Below are maximum atomic spin moments for 9 crystals that contain gadolinium. They come from calculations with r2SCAN+rVV10, carried out in VASP 6.6.1. Before these calculations, all structures were relaxed with PBE. The mean atomic mass column comes from the formulas, not from the calculations.

| crystal | structure | max. spin moment of an atom (μB) | mean atomic mass (u) |
|---|---|---|---|
| GdAlO3 | R-3c | 6.758 | 46 |
| GdAlO3 | cubic perovskite | 6.753 | 46 |
| GdY2SbC | P4/mmm | 6.876 | 94 |
| LaGdO3 | P3m1 | 6.756 | 69 |
| Gd2YSbC | P4/mmm | 6.915 | 107 |
| Gd2O3 | P6/mmm | 6.759 | 72 |
| Gd3SbC | Pm-3m | 6.958 | 121 |
| GdYAl2O6 | R32 | 6.757 | 40 |
| GdTiSO2 | P4/mmm | 6.719 | 54 |

On the whole, the maximum atomic spin moment rises with the mean atomic mass: where the mean atomic mass is higher, the maximum atomic spin moment is mostly larger too. Compare GdTiSO2 and GdYAl2O6: mean atomic mass 54 u and 40 u, maximum atomic spin moment 6.719 μB and 6.757 μB. Here the crystal with the higher mean atomic mass has the smaller maximum atomic spin moment, against the trend. The largest maximum atomic spin moment in the table belongs to Gd3SbC (6.958 μB), the smallest to GdTiSO2 (6.719 μB).